Using GPAW 26.7.0 with r2SCAN, I obtained defect formation energy and gap between filled and empty levels for 9 tellurium vacancies. These are listed in the table.

```
crystal,crystal structure,defect,defect formation energy (eV),gap between filled and empty levels (eV)
HgPb3Te3Se,Amm2,"Te vacancy (next to 2 Hg and 4 Pb), cell of 31 atoms",1.8,0.0
Cd6Te2Se3S,P3m1,"Te vacancy (site 1 of 2), cell of 35 atoms",2.5,0.5
SrGa2Te4,Cccm,"Te vacancy (site 1 of 2), cell of 27 atoms",2.2,0.7
ZrGeTe4,Cmc2_1,"Te vacancy (site 1 of 4), cell of 35 atoms",0.6,0.8
Zn4Te2SeS,P3m1,"Te vacancy (site 2 of 2), cell of 31 atoms",3.2,1.2
Mg2Cd3Te5,R3m,"Te vacancy (site 3 of 5), cell of 29 atoms",4.2,1.2
MgCd4Te2Se3,Cm,"Te vacancy (next to 4 Cd), cell of 29 atoms",2.7,1.6
MgTe,wurtzite,"Te vacancy, cell of 35 atoms",4.1,1.9
TeO2,P4_12_12,"Te vacancy, cell of 23 atoms",5.5,1.9
```

As a rule, the defect formation energy is higher where the gap between filled and empty levels is larger, though not in every case. This does not hold for the Te vacancy in ZrGeTe4 and the Te vacancy in Cd6Te2Se3S. Although the Te vacancy in ZrGeTe4 has the larger gap between filled and empty levels (0.8 eV against 0.5 eV), its defect formation energy of 0.6 eV is lower than that of the Te vacancy in Cd6Te2Se3S, 2.5 eV. I separated the 3 crystals that contain magnesium from the rest. Their mean gap between filled and empty levels is 1.6 eV, that of the rest 0.8 eV.